### On the minimum direct gap and ionisation energy of films that contain tellurium

The table lists the minimum direct gap and ionisation energy of 14 films that contain tellurium, calculated with HSE06@PBE in GPAW. Relaxation of the crystal structures had been done with PBEsol before the present calculations.

| crystal | crystal structure | film | minimum direct gap (eV) | ionisation energy (eV) |
|---|---|---|---|---|
| ZnBeTeS(010) | Cm | 7.7 Å | 3.32 | 6.2 |
| Mg3TeSeS(11-20) | P3m1 | 8.5 Å | 3.12 | 6.2 |
| Na2Te(110) | antifluorite | 10.2 Å | 2.86 | 5.2 |
| Li2In2TeS3(11-20) | – | 8 Å, Te at the surface | 2.86 | 6.4 |
| ZnTe(110) | zinc blende | 6.4 Å | 2.69 | 5.7 |
| Zn2TeSe(11-20) | R3m | 6.2 Å | 2.65 | 5.9 |
| BaTe(110) | – | 10 Å, Ba at the surface | 2.48 | 4.5 |
| NaInTeSe(100) | C2/m | 12.0 Å | 2.41 | 6.2 |
| Cs2TeI6(111) | Fm-3m | 13.4 Å | 2.07 | 6.1 |
| PbTe(001) | rock salt | 12.9 Å | 1.42 | 4.8 |
| Be3Te2O(110) | – | 12 Å, O at the surface | 1.37 | 4.9 |
| Ge2SnTe3(010) | Cm | 4.2 Å | 1.11 | 4.5 |
| Ge3SnTe2Se2(010) | Cm | 10.3 Å | 0.99 | 4.8 |
| SnPbTe2(110) | – | 10 Å, Sn at the surface | 0.49 | 4.1 |

The ionisation energy ranges from 4.1 eV for SnPbTe2(110) to 6.4 eV for Li2In2TeS3(11-20). A larger minimum direct gap is, for the most part, accompanied by a higher ionisation energy. Compare Na2Te(110) and NaInTeSe(100): the first has the larger minimum direct gap, 2.86 eV against 2.41 eV, but its ionisation energy is lower, 5.2 eV against 6.2 eV. The mean ionisation energy is 4.5 eV for the 3 crystals that contain tin and 5.6 eV for the others.